# Calculated maximum shift of a host atom and outward shift of the neighbours of point defects in crystals that contain oxygen

Below are 18 point defects in crystals that contain oxygen with their maximum shift of a host atom and outward shift of the neighbours. All values were calculated with MACE-MPA-0 using MACE.

```json
[
  {"crystal": "NaCuO", "crystal structure": "I4/mmm", "defect": "Cu vacancy, cell of 35 atoms", "max. shift of a host atom (Å)": 0.23, "mean outward shift of neighbours (Å)": 0.23},
  {"crystal": "NbVO4", "crystal structure": "Pmma", "defect": "V vacancy, cell of 23 atoms", "max. shift of a host atom (Å)": 0.48, "mean outward shift of neighbours (Å)": 0.23},
  {"crystal": "ZnCd5O6", "crystal structure": "P-3m1", "defect": "Cd vacancy (site 1 of 3), cell of 35 atoms", "max. shift of a host atom (Å)": 0.17, "mean outward shift of neighbours (Å)": 0.16},
  {"crystal": "LiCo2O4", "crystal structure": "P2/m", "defect": "Co vacancy (site 1 of 2), cell of 27 atoms", "max. shift of a host atom (Å)": 0.17, "mean outward shift of neighbours (Å)": 0.15},
  {"crystal": "Ta3NbO10", "crystal structure": "Pm", "defect": "O vacancy (site 8 of 10), cell of 27 atoms", "max. shift of a host atom (Å)": 0.16, "mean outward shift of neighbours (Å)": 0.14},
  {"crystal": "CsRbO", "crystal structure": "half-Heusler", "defect": "Rb vacancy, −0.5% biaxial strain in the (001) plane, cell of 23 atoms", "max. shift of a host atom (Å)": 0.35, "mean outward shift of neighbours (Å)": 0.13},
  {"crystal": "SiGe2SnO8", "crystal structure": "C2/m", "defect": "Sn-on-Ge antisite, cell of 36 atoms", "max. shift of a host atom (Å)": 0.14, "mean outward shift of neighbours (Å)": 0.11},
  {"crystal": "BaZrO3", "crystal structure": "I4/mcm", "defect": "Ba vacancy, cell of 29 atoms", "max. shift of a host atom (Å)": 0.24, "mean outward shift of neighbours (Å)": 0.09},
  {"crystal": "ZrHfO4", "crystal structure": "I4_1/a", "defect": "O vacancy, cell of 23 atoms", "max. shift of a host atom (Å)": 0.24, "mean outward shift of neighbours (Å)": 0.08},
  {"crystal": "SrMn2O4", "crystal structure": "I4_1/a", "defect": "O vacancy (site 2 of 2), cell of 27 atoms", "max. shift of a host atom (Å)": 0.59, "mean outward shift of neighbours (Å)": 0.06},
  {"crystal": "Zr4O", "crystal structure": "Pm-3m", "defect": "Zr vacancy (12-fold site), cell of 39 atoms", "max. shift of a host atom (Å)": 0.04, "mean outward shift of neighbours (Å)": 0.04},
  {"crystal": "GeSnO4", "crystal structure": "Pmn2_1", "defect": "O vacancy (next to 3 Sn), cell of 23 atoms", "max. shift of a host atom (Å)": 0.18, "mean outward shift of neighbours (Å)": 0.02},
  {"crystal": "WO3", "crystal structure": "ReO3 type", "defect": "W vacancy, cell of 31 atoms", "max. shift of a host atom (Å)": 0.01, "mean outward shift of neighbours (Å)": 0.01},
  {"crystal": "AlGaO3", "crystal structure": "C2/m", "defect": "O vacancy (next to 3 Al and 1 Ga), cell of 29 atoms", "max. shift of a host atom (Å)": 0.38, "mean outward shift of neighbours (Å)": 0.01},
  {"crystal": "SiO2", "crystal structure": "P4_12_12", "defect": "Si vacancy, cell of 23 atoms", "max. shift of a host atom (Å)": 0.41, "mean outward shift of neighbours (Å)": 0.00},
  {"crystal": "TiVO3", "crystal structure": "R3c", "defect": "O vacancy, cell of 39 atoms", "max. shift of a host atom (Å)": 0.12, "mean outward shift of neighbours (Å)": -0.01},
  {"crystal": "Zr3HfO8", "crystal structure": "P-4m2", "defect": "Hf-on-Zr antisite (site 1 of 2), cell of 48 atoms", "max. shift of a host atom (Å)": 0.03, "mean outward shift of neighbours (Å)": -0.03},
  {"crystal": "Mg4Zn3O7", "crystal structure": "C2/m", "defect": "O vacancy (site 4 of 4), cell of 55 atoms", "max. shift of a host atom (Å)": 0.51, "mean outward shift of neighbours (Å)": -0.07}
]
```

Knowing the outward shift of the neighbours of a crystal here doesn't tell you much about its maximum shift of a host atom. Among these, the O vacancy in SrMn2O4 has the largest maximum shift of a host atom (0.59 Å) and the W vacancy in WO3 has the smallest maximum shift of a host atom (0.01 Å).